### Results for crystals that contain iron: longitudinal speed of sound, mean nearest-neighbour distance, bulk modulus and transverse speed of sound

The following values are calculated, not measured: longitudinal speed of sound, mean nearest-neighbour distance, bulk modulus and transverse speed of sound for 13 crystals that contain iron, obtained with MACE-MPA-0 in MACE 0.3.16.

| crystal | structure | longitudinal speed of sound (km/s) | mean nearest-neighbour distance (Å) | bulk modulus (GPa) | transverse speed of sound (km/s) |
|---|---|---|---|---|---|
| Fe3CoB4 | Imm2 | 8.127 | 1.95 | 253.3 | 4.8 |
| FePdPt2 | Pmmm | 4.718 | 2.76 | 219.3 | 2.5 |
| Fe7NiPt8 | Cmmm | 4.618 | 2.69 | 204.3 | 2.4 |
| FeCoNi2 | Pmmm | 6.265 | 2.47 | 202.4 | 3.4 |
| Fe5Co3Pt2 | P4/mmm | 5.301 | 2.53 | 200.6 | 2.7 |
| Mg2FeB6 | C2/m | 9.888 | 1.93 | 188.0 | 5.8 |
| GaFe2B2 | Cmmm | 6.488 | 2.00 | 180.4 | 3.7 |
| Fe9NiPd2 | P4/mmm | 5.500 | 2.52 | 177.9 | 2.6 |
| FeCo2Ni | Pmm2 | 5.597 | 2.49 | 175.8 | 2.9 |
| MnFe3Co2 | P-3m1 | 5.863 | 2.46 | 167.1 | 3.2 |
| Mn4FeCoGe2 | P-4m2 | 5.383 | 2.48 | 137.9 | 3.1 |
| MgFeS2O8 | C2/m | 6.024 | 1.58 | 63.6 | 3.5 |
| KFeNiAs2 | I-4m2 | 3.680 | 2.55 | 41.9 | 2.0 |

Crystals with a higher transverse speed of sound tend to have a smaller mean nearest-neighbour distance, although the trend is not strict. One departure from the trend: Fe3CoB4 has a higher transverse speed of sound than MgFeS2O8 (4.8 km/s versus 3.5 km/s), while its mean nearest-neighbour distance is larger (1.95 Å versus 1.58 Å). FePdPt2 and KFeNiAs2 do not follow the tendency either. For FePdPt2 the transverse speed of sound is higher (2.5 km/s, as opposed to 2.0 km/s for KFeNiAs2), whereas its mean nearest-neighbour distance is larger, 2.76 Å compared with 2.55 Å. The mean nearest-neighbour distance ranges from 1.58 Å for MgFeS2O8 to 2.76 Å for FePdPt2.